# Calculated volume per atom and density of crystals that contain lithium

For 6 crystals that contain lithium, the volume per atom and density were calculated with SevenNet-l3i5, using SevenNet, and are listed below. Unlike the other columns, the mean atomic mass comes directly from the formula.

```
crystal         structure  volume per atom (Å³)  density (g/cm³)  mean atomic mass (u)
LiCoO2               R-3m                   7.6             5.34                 24.47
LiCu2              P6/mmm                  12.8             5.80                 44.68
Na3Li2F5             R-3m                  11.1             2.65                 17.78
NaLi2F3              P2/m                  10.1             2.56                 15.64
Li4TaNb3Ge4O20         Pm                  12.8             4.46                 34.31
LiInO2           I4_1/amd                  11.4             5.60                 38.44
```

The density and the mean atomic mass tend to rise together: where the density is higher, the mean atomic mass is mostly higher as well. The tendency does not hold for LiCoO2 compared with Li4TaNb3Ge4O20. Although the density of LiCoO2 is higher, at 5.34 g/cm³ against 4.46 g/cm³, its mean atomic mass of 24.47 u is lower than the 34.31 u of Li4TaNb3Ge4O20. Li4TaNb3Ge4O20 has the heavier atoms, yet it is less dense than LiCoO2. Its atoms take up more room, 12.8 Å³ per atom against 7.6 Å³. Since density is mean atomic mass divided by volume per atom, this accounts for the difference. The density is highest for LiCu2, at 5.80 g/cm³, and lowest for NaLi2F3, at 2.56 g/cm³.